A look at crystals of three elements through their Debye temperature, elastic constant C13 and bulk modulus

Using VASP and the PBE method, we computed the Debye temperature, elastic constant C13 and bulk modulus for 8 crystals of three elements, and the table gathers them in one place.

| crystal | structure | elastic Debye temperature (K) | C13 (GPa) | bulk modulus (GPa) |
|---|---|---|---|---|
| BaMg2P2 | P-3m1 | 382.19 | 27.2 | 51.3 |
| ScAlP2 | P3m1 | 320.36 | 54.9 | 69.2 |
| Sc2PN | P4/mmm | 660.51 | 56.2 | 124.0 |
| Al3NiCu2 | P-3m1 | 425.02 | 68.7 | 134.2 |
| ScInN2 | R3m | 406.85 | 80.1 | 130.6 |
| TaCrC2 | P4/mmm | 637.63 | 100.5 | 270.6 |
| Nb2BP | P6_3/mmc | 621.92 | 144.0 | 207.9 |
| Pt2SiGe | P4/mmm | 145.41 | 152.9 | 162.7 |

- The bulk modulus ranges from 51.3 GPa for BaMg2P2 up to 270.6 GPa for TaCrC2.
- As a rule of thumb, the elastic constant C13 follows the bulk modulus here. A crystal whose bulk modulus is higher mostly has an elastic constant C13 that is higher.
- The tendency does not hold everywhere. Compared with Pt2SiGe, TaCrC2 has a higher bulk modulus (270.6 GPa against 162.7 GPa) but a lower elastic constant C13 (100.5 GPa against 152.9 GPa).